This table holds the calculated net spin moment per atom outside the frozen 4f shells and volume per atom of 12 crystals of four elements. The calculations were done in VASP 6.6.1 at the PBE level.

```
crystal,structure,"net moment per atom, without frozen 4f (μB)",volume per atom (Å³)
PrMnAl2Sn2,Cmcm,0.000,22.0
Nd4Ni6IrSi6,Im-3m,0.000,16.4
Er3Ni6As2P4,Immm,0.000,14.6
Dy6Fe6As12P5,I-43m,0.354,19.1
SmHoCo4P4,P4/mmm,0.000,14.0
LiTb2Co5B2,P4/mbm,0.000,12.7
TmFe6Si2Ge4,Cmcm,0.682,13.5
Tb2Fe9Ni3As7,P-6,0.180,13.7
Ho3Co3As2P,I4_1md,0.001,17.7
Ho6Mn6Al16Co,Fm-3m,0.457,17.2
Pr3Mg2NiSn4,Cmcm,0.000,26.0
Er3Co5Ni6B4,P6/mmm,0.175,11.8
```

There is no clear connection between the net spin moment per atom outside the frozen 4f shells and the volume per atom of these crystals. Of all crystals here, Er3Co5Ni6B4 comes out with the smallest volume per atom, 11.8 Å³. At the other end is Pr3Mg2NiSn4, with 26.0 Å³.